**Band gaps in a set of crystals of space group Fm-3m**

This entry holds the band gaps of 11 crystals of space group Fm-3m, as calculated with PBE0@PBE in GPAW 26.7.0. The structures used here come from earlier relaxations with PBEsol. The mean atomic masses were worked out from the formulas alone.

| crystal | mean atomic mass (u) | band gap (eV) |
|---|---|---|
| K2SiF6 | 24.47 | 10.590 |
| Rb2SiF6 | 34.78 | 10.371 |
| Cs2YAgCl6 | 67.53 | 6.290 |
| Sr2MgWO6 | 47.94 | 5.353 |
| Sr2ZnMoO6 | 43.26 | 4.763 |
| Cs2PtCl6 | 74.84 | 4.155 |
| Rb2LuAgI6 | 121.52 | 3.948 |
| Mg2TaAlO6 | 35.25 | 3.881 |
| K2ReCl6 | 53.01 | 3.337 |
| Cs2TeI6 | 128.31 | 2.424 |
| InTl2BiF6 | 84.65 | 1.411 |

On the whole, the mean atomic mass falls as the band gap rises: where the band gap is larger, the mean atomic mass is mostly lower. Compare Cs2YAgCl6 and Mg2TaAlO6: band gap 6.290 eV and 3.881 eV, mean atomic mass 67.53 u and 35.25 u. Here the crystal with the larger band gap has the higher mean atomic mass, against the trend. The band gap hardly separates Rb2LuAgI6 (3.948 eV) from Mg2TaAlO6 (3.881 eV), while the mean atomic mass does: 121.52 u compared with 35.25 u. For the 3 entries that contain fluorine, the mean band gap is 7.457 eV. The remaining entries give 4.269 eV.